# Computed minimum direct gaps for a set of crystals that contain lead

We begin with a table of 10 crystals that contain lead and their minimum direct gaps. The values come from calculations with revPBE, carried out in FLEUR. These calculations start from structures that had been relaxed with PBEsol, not with the method used for the values themselves. The column with the mean atomic mass is not calculated. Its values follow from the formula of each crystal.

| crystal | mean atomic mass (u) | minimum direct gap (eV) |
|---|---|---|
| BaSrZrPbO6 (F-43m) | 61.94 | 2.63 |
| ZrHfPb2O6 (Fm-3m) | 78.01 | 2.52 |
| SnPb3Te4 (P4/mmm) | 156.34 | 0.32 |
| TiSnPb2O6 (P4/mmm) | 67.70 | 1.87 |
| Pb8Se5S3 (P2/m) | 134.29 | 0.24 |
| Pb2TeSe (R-3m) | 155.24 | 0.55 |
| PbZrO3 (cubic perovskite) | 69.28 | 2.52 |
| Pb2SeS (P4/mmm) | 131.36 | 0.22 |
| Pb2SeS (R-3m) | 131.36 | 0.34 |
| ZnPbTe2 (P-4m2) | 131.94 | 1.39 |

The minimum direct gap ranges from 0.22 eV for Pb2SeS (P4/mmm) to 2.63 eV for BaSrZrPbO6. There is a tendency in the table for the minimum direct gap to be smaller where the mean atomic mass is higher.

The tendency is not without exceptions. Compare Pb2TeSe with Pb2SeS (P4/mmm): the mean atomic mass of Pb2TeSe, 155.24 u, is higher than the 131.36 u of Pb2SeS (P4/mmm), and yet the minimum direct gap of Pb2TeSe, 0.55 eV, is larger than that of Pb2SeS (P4/mmm), 0.22 eV. The 4 crystals that contain oxygen have a mean minimum direct gap of 2.38 eV, while the others average 0.51 eV. A similar mean atomic mass does not mean a similar minimum direct gap. Pb2SeS (P4/mmm) (131.36 u) and ZnPbTe2 (131.94 u) show this, with minimum direct gaps of 0.22 eV and 1.39 eV.